### Calculated work function, density of states near the Fermi level and mean nearest-neighbour distance for films that contain zirconium

The table lists the work function, density of states near the Fermi level and mean nearest-neighbour distance of 9 films that contain zirconium. We calculate all values with PBEsol in SIESTA 5.4.2.

| crystal | crystal structure | film | work function (eV) | DOS within 0.2 eV of the Fermi level (states/eV per atom) | mean nearest-neighbour distance (Å) |
|---|---|---|---|---|---|
| ZrN(001) | rock salt | 11.4 Å | 2.179 | 0.33 | 2.24 |
| ZrTiN2(110) | P4/mmm | 8.9 Å | 2.161 | 0.48 | 2.12 |
| ZrHfRu2(110) | – | 9 Å, Zr at the surface | 3.923 | 0.73 | 2.72 |
| ZrPt(001) | – | 8 Å, Pt at the surface | 3.662 | 0.79 | 2.68 |
| ZrHfNi2(010) | – | 10 Å, Hf at the surface | 3.443 | 0.90 | 2.59 |
| Zr2AlPt(001) | – | 8 Å, Al at the surface | 3.902 | 0.94 | 2.74 |
| Zr2NiPt(001) | – | 8 Å, Ni at the surface | 3.219 | 0.95 | 2.59 |
| Zr2TiNi3(010) | – | 15 Å, Ti at the surface | 3.587 | 1.00 | 2.55 |
| ZrTiNi2(010) | – | 10 Å, Ti at the surface | 3.413 | 1.22 | 2.49 |

The work function and the mean nearest-neighbour distance mostly rise together: a larger work function usually comes with a larger mean nearest-neighbour distance. Compared with Zr2NiPt(001), Zr2TiNi3(010) goes against the trend. It has a larger work function, 3.587 eV instead of 3.219 eV, and still its mean nearest-neighbour distance of 2.55 Å is smaller than the 2.59 Å of Zr2NiPt(001). The work function ranges from 2.161 eV for ZrTiN2(110) up to 3.923 eV for ZrHfRu2(110).